Volume per atom and elastic constant C33 of crystals that contain aluminium

Calculations with MACE-MPA-0, run in MACE 0.3.16, provide the volume per atom and elastic constant C33 of the 11 crystals that contain aluminium listed below.

| crystal | structure | volume per atom (Å³) | C33 (GPa) |
|---|---|---|---|
| Al2In3BiAs4 | R3m | 28.62 | 87.96 |
| KAl9Co2 | P6/mmm | 17.90 | 127.08 |
| NbAlNiRu | P4mm | 14.29 | 214.68 |
| Al2Ir | I4_1/amd | 15.75 | 218.39 |
| HfAl2SnO6 | R3 | 11.10 | 240.26 |
| Al2CuRh2 | P3m1 | 15.34 | 258.49 |
| Ti6AlGaC2 | P4/mmm | 14.22 | 283.64 |
| Al2CoRu | I4/mmm | 12.66 | 322.97 |
| NbAlCo2 | P4/mmm | 13.03 | 350.15 |
| Al3NiIrRu | P3m1 | 13.19 | 374.50 |
| Al2GaBN4 | P3m1 | 9.72 | 450.00 |

The elastic constant C33 ranges from 87.96 GPa for Al2In3BiAs4 to 450.00 GPa for Al2GaBN4. A larger volume per atom is usually accompanied by a lower elastic constant C33 in this table. An exception is Al3NiIrRu compared with HfAl2SnO6. Its volume per atom is larger: 13.19 Å³ versus 11.10 Å³. Its elastic constant C33 is higher: 374.50 GPa versus 240.26 GPa.